### Band gap and mean nearest-neighbour distance of crystals of space group P2/m that contain fluorine

Here, 7 crystals of space group P2/m that contain fluorine are listed with their band gap and mean nearest-neighbour distance. Each value was computed with PBEsol in Quantum ESPRESSO 7.5.

\begin{tabular}{lrr}
\hline
crystal & band gap (eV) & mean nearest-neighbour distance (Å) \\
\hline
Mn3CuF8 & 0.00 & 2.011 \\
Mn3FeF8 & 0.17 & 2.048 \\
Mn3NiF8 & 0.67 & 2.048 \\
Ag4OF & 0.00 & 2.331 \\
RbNaBi2F8 & 4.48 & 2.358 \\
RbKBi2F8 & 4.63 & 2.382 \\
BaSrCa2F8 & 6.53 & 2.387 \\
\hline
\end{tabular}

The table spans values of the mean nearest-neighbour distance from 2.011 Å to 2.387 Å. The top value is found for BaSrCa2F8. The bottom value is found for Mn3CuF8. When the mean nearest-neighbour distance is larger, the band gap is usually larger too. Comparing Ag4OF and Mn3FeF8 shows an exception. The mean nearest-neighbour distance is larger for Ag4OF (2.331 Å) than for Mn3FeF8 (2.048 Å). The band gap, however, is smaller for Ag4OF (0.00 eV) than for Mn3FeF8 (0.17 eV).